The table lists the electron affinity, ionisation energy and minimum direct gap of 7 films with (0001) faces that contain oxygen, all calculated with rSCAN in VASP 6.6.1. Before these calculations, the crystal structures had been relaxed with PBEsol.

| crystal | crystal structure | film | electron affinity (eV) | ionisation energy (eV) | minimum direct gap (eV) |
|---|---|---|---|---|---|
| Si2SeO3(0001) | – | 7 Å, Se at the surface | 4.0 | 6.802 | 2.798 |
| Sc2O3(0001) | P-3m1 | 22.2 Å | 3.1 | 7.250 | 4.559 |
| Si2SO3(0001) | – | 7 Å, S at the surface | 4.1 | 7.512 | 3.365 |
| SiO2(0001) | P3_221 | 7.3 Å | 4.7 | 8.905 | 4.206 |
| Al2O3(0001) | R-3c | 10.8 Å | 1.4 | 6.960 | 5.583 |
| GeO2(0001) | P3_221 | 9.5 Å | 4.8 | 8.728 | 4.043 |
| Ga2O3(0001) | R-3c | 13.5 Å | 3.9 | 7.321 | 3.458 |

GeO2(0001) has the largest electron affinity in the table, 4.8 eV, and Al2O3(0001) the smallest, 1.4 eV. As a rule, the crystals with the larger electron affinity also show the higher ionisation energy. One exception involves Si2SeO3(0001) and Sc2O3(0001). Although Si2SeO3(0001) has the larger electron affinity, with 4.0 eV against 3.1 eV, its ionisation energy of 6.802 eV is lower than that of Sc2O3(0001), 7.250 eV.